Using PBE+D3(BJ) in VASP 6.6.1, we calculated the minimum direct gap and mean nearest-neighbour distance of 15 sheets that contain arsenic, and the results are collected in the table below.

| crystal | form | minimum direct gap (eV) | mean nearest-neighbour distance (Å) |
|---|---|---|---|
| MoAsF | single layer | 1.44 | 2.317 |
| Ti2AsPCl2 | single layer | 0.71 | 2.454 |
| As4P3Br3 | single layer | 0.93 | 2.496 |
| ScVAs2Br2 | single layer | 0.68 | 2.502 |
| PtAsBr | single layer | 2.10 | 2.547 |
| Hg3AsSe4I | 2 layers | 1.24 | 2.579 |
| MoAsBr | single layer | 0.75 | 2.584 |
| Al2SbAs | single layer | 0.17 | 2.604 |
| AgBiAsCl | single layer | 0.73 | 2.676 |
| ZrAsBr | 2 layers | 1.08 | 2.690 |
| ScAsTeSe2 | single layer | 1.26 | 2.719 |
| LuTlAsCl | single layer | 2.39 | 2.815 |
| SbAsTe2S | 3 layers | 0.56 | 2.828 |
| SbAsTe2Se | 2 layers | 0.63 | 2.882 |
| BiAsTe2Se | single layer | 0.95 | 2.910 |

Plotting the minimum direct gap against the mean nearest-neighbour distance for these crystals would give a scatter with no clear trend. The mean nearest-neighbour distance of LuTlAsCl (2.815 Å) is close to that of SbAsTe2S (2.828 Å), but the minimum direct gap is not: 2.39 eV for LuTlAsCl, 0.56 eV for SbAsTe2S. No crystal in the table has a mean nearest-neighbour distance above that of BiAsTe2Se, which comes to 2.910 Å, and none falls below that of MoAsF, at 2.317 Å.